**Elastic constant C33, lattice parameter c and longitudinal speed of sound of crystals of space group P6_3/mmc that contain arsenic**

Listed are 6 crystals of space group P6_3/mmc that contain arsenic with their elastic constant C33, lattice parameter c and longitudinal speed of sound, as calculated with PBE in GPAW.

| crystal | C33 (GPa) | c (Å) | longitudinal speed of sound (km/s) |
|---|---|---|---|
| K3As | 30.41 | 10.342 | 3.22 |
| NaCuAs | 36.09 | 8.926 | 3.96 |
| Na3As | 53.62 | 9.065 | 4.12 |
| NaBeAs | 52.77 | 9.012 | 5.33 |
| Li3As | 91.65 | 7.820 | 5.55 |
| TiAs | 198.92 | 12.097 | 6.08 |

Crystals with a higher longitudinal speed of sound generally have a higher elastic constant C33. The tendency does not hold for NaBeAs and Na3As: the longitudinal speed of sound of NaBeAs is higher (5.33 km/s against 4.12 km/s), while its elastic constant C33 is lower (52.77 GPa against 53.62 GPa). TiAs has the highest longitudinal speed of sound in the table, at 6.08 km/s, and K3As the lowest, at 3.22 km/s.